Comparing volume per atom and formation energy among crystals that contain hafnium

We begin with a table of 11 crystals that contain hafnium. It shows the volume per atom and formation energy of each crystal, calculated in VASP 6.6.1 with r2SCAN.

\begin{tabular}{lrr}
\hline
crystal & volume per atom (Å³) & formation energy (eV/atom) \\
\hline
Sr2HfSnO6 (P4/mcc) & 13.45 & -3.1363 \\
HfGeO4 (I4\_1/amd) & 11.52 & -2.8802 \\
ZrHfGeO6 (P3m1) & 10.24 & -2.8673 \\
ZrHfTi2N4 (P4/mmm) & 10.79 & -1.9364 \\
Hf6CN5 (C2/m) & 11.65 & -1.8913 \\
Hf8N5 (P-4m2) & 14.14 & -1.5583 \\
Hf2N (rutile) & 15.25 & -1.4165 \\
Hf8C3N3 (C2/m) & 13.63 & -1.3502 \\
HfTa2C3 (P2/m) & 11.51 & -0.9029 \\
HfTiV4H8 (I-4) & 7.79 & -0.3346 \\
HfAu2Sn (Heusler) & 19.66 & -0.2587 \\
\hline
\end{tabular}

If we compare formation energy and volume per atom, no consistent pattern emerges in this set.